# Density of states near the Fermi level and maximum atomic spin moment of point defects in crystals that contain platinum

The density of states near the Fermi level and maximum atomic spin moment shown here were obtained from PBEsol calculations in SIESTA for 8 point defects in crystals that contain platinum. All crystals had first been relaxed with PBE, and these structures were then used for the calculations.

| crystal | crystal structure | defect | DOS within 0.4 eV of the Fermi level (states/eV per atom) | max. spin moment of an atom (μB) |
|---|---|---|---|---|
| MnPtSb | half-Heusler | Pt vacancy, cell of 23 atoms | 0.344 | 4.01 |
| Mn3Co3Pt2 | P4mm | 25% Au | 1.028 | 3.69 |
| FePt | R-3m | Pt vacancy, cell of 31 atoms | 0.971 | 2.97 |
| TaFeNiPt | P4mm | 12.5% Pd | 0.939 | 2.93 |
| Fe4PdPt3 | Cmmm | 16.7% Ni | 0.754 | 2.92 |
| Fe5Ni4Pt | Pmmm | 25% Co | 0.879 | 2.80 |
| Al3CuPt | P-3m1 | Co-doped, cell of 30 atoms | 0.296 | 1.57 |
| VPt3 | Cu3Au type | H interstitial, cell of 33 atoms | 1.016 | 1.55 |

I looked for a link between density of states near the Fermi level and maximum atomic spin moment but found none that was clear in these data. At the top end, the maximum atomic spin moment of the Pt vacancy in MnPtSb was 4.01 μB. At the bottom end was the H interstitial in VPt3, with a maximum atomic spin moment of 1.55 μB.